For 13 films with (10-10) faces, the table gives the surface energy and work function as obtained from r2SCAN calculations carried out with VASP 6.6.1.

```
crystal        crystal structure    film  surface energy (J/m²)  work function (eV)
PtTe(10-10)            NiAs type   3.7 Å                    0.3                 4.8
NiSe(10-10)            NiAs type   6.3 Å                    0.5                 5.1
CoS(10-10)             NiAs type  11.4 Å                    0.7                 5.3
CuSn(10-10)            NiAs type  10.7 Å                    0.9                 4.5
YMgAg(10-10)               P-62m  13.1 Å                    1.2                 3.2
ThGaRh(10-10)              P-62m   6.1 Å                    1.5                 2.8
Ag2Pd7(10-10)              P-31m   8.3 Å                    1.6                 4.6
ZrHfSn(10-10)              P-62m  20.0 Å                    1.9                 3.9
HfN(10-10)             NiAs type  13.5 Å                    2.3                 4.0
YZrN2(10-10)                R-3m   9.5 Å                    2.6                 3.7
NbMo2(10-10)               P-3m1  15.5 Å                    3.1                 4.0
WB3(10-10)                  R-3m   4.5 Å                    3.6                 5.4
LiC6(10-10)               P6/mmm   7.5 Å                    4.0                 5.7
```

Of the crystals listed, LiC6(10-10) has the highest surface energy, 4.0 J/m², and PtTe(10-10) the lowest, 0.3 J/m². For these crystals, the work function and the surface energy appear to be unrelated. In work function, CoS(10-10) and WB3(10-10) hardly differ (5.3 eV against 5.4 eV). In surface energy, however, they are well apart, at 0.7 J/m² and 3.6 J/m².